For 8 crystals of space group C2/m, mean nearest-neighbour distance, formation energy and shear modulus were calculated with MACE-MPA-0 using MACE. The results are tabulated below.

```
crystal      mean nearest-neighbour distance (Å)  formation energy (eV/atom)  shear modulus (GPa)
ScGa4In3O12                                2.009                       −2.11                   71
Sr4CoCuN4                                  2.094                       −0.55                   29
Sr2RuPbO6                                  2.181                       −1.86                   53
TiVSn2S8                                   2.444                       −0.67                   23
Cr2FeSe2S2                                 2.465                       −0.46                   33
Nb3Ni8                                     2.585                       −0.26                   93
Ta2Co3PtRu2                                2.670                       −0.28                  120
Mn5CdSe6                                   2.709                       −0.40                   21
```

No clear link between the formation energy and the shear modulus appears here. Ta2Co3PtRu2 has the highest shear modulus in the table, 120 GPa. The lowest shear modulus, 21 GPa, belongs to Mn5CdSe6.